Calculations with PBEsol in the unnamed code give the band gap and volume per atom shown here. The set holds 15 crystals of space group Cm.

| crystal | band gap (eV) | volume per atom (Å³) |
|---|---|---|
| ZnSnTe2 | 0.000 | 27.47 |
| In6SbP5 | 0.000 | 26.79 |
| ZnCdSe2 | 0.774 | 25.12 |
| GaIn3AsP3 | 0.435 | 24.66 |
| Sr5W5Si6 | 0.000 | 23.05 |
| Ge2TeS | 0.432 | 22.79 |
| Hf2MnAs2 | 0.000 | 17.11 |
| Co3Ni3Sn4TeS3 | 0.000 | 15.99 |
| Y3ScGa2N6 | 1.737 | 14.67 |
| Ni2Pt4IrRuSi8 | 0.000 | 13.86 |
| Mg5SnO6 | 1.804 | 13.09 |
| YSc4InN6 | 0.636 | 11.93 |
| AlGa2BiO6 | 2.072 | 11.90 |
| ScGa2BN4 | 2.101 | 10.53 |
| AlGaO3 | 3.115 | 9.99 |

Of the crystals listed, 3 contain oxygen. On average their band gap is 2.330 eV, against 0.510 eV for the rest. As a rule, a larger band gap goes with a smaller volume per atom. Some crystals may not follow it. Not every crystal fits. ZnCdSe2 has a larger band gap than Ni2Pt4IrRuSi8 (0.774 eV against 0.000 eV), but a larger volume per atom (25.12 Å³ against 13.86 Å³). Another case goes against the trend. Compare GaIn3AsP3 with Co3Ni3Sn4TeS3. For band gap, GaIn3AsP3 leads with 0.435 eV, while Co3Ni3Sn4TeS3 has 0.000 eV. For volume per atom, the order does not follow: GaIn3AsP3 has 24.66 Å³, Co3Ni3Sn4TeS3 has 15.99 Å³, so the value for GaIn3AsP3 is larger.

Whether each crystal can be made is a separate question. Calculations like these leave it open. Some of the crystals exist only on paper.